Results for crystals of space group Pa-3: bulk modulus and elastic constant C11

The table lists the bulk modulus and elastic constant C11 of 9 crystals of space group Pa-3, calculated with MACE-MPA-0 in MACE 0.3.16.

| crystal | bulk modulus (GPa) | C11 (GPa) |
|---|---|---|
| RuO2 | 284.75 | 448.6 |
| TaO2 | 292.42 | 411.2 |
| IrO2 | 262.12 | 406.1 |
| PtP2 | 182.20 | 392.1 |
| AlN | 172.70 | 358.5 |
| NbO2 | 250.43 | 346.7 |
| PtAs2 | 141.36 | 261.7 |
| AlSb | 49.34 | 79.8 |
| ZrS2O6 | 63.09 | 76.8 |

Of all entries, TaO2 reaches the highest bulk modulus with 292.42 GPa, while AlSb stays at 49.34 GPa, the lowest value listed. There is a general tendency for the bulk modulus to be higher in crystals where the elastic constant C11 is higher. RuO2 goes against this tendency. Its elastic constant C11 is higher than that of TaO2 (448.6 GPa against 411.2 GPa), yet its bulk modulus is lower (284.75 GPa against 292.42 GPa). The 5 crystals that contain oxygen have a mean bulk modulus of 230.56 GPa, the others one of 136.40 GPa.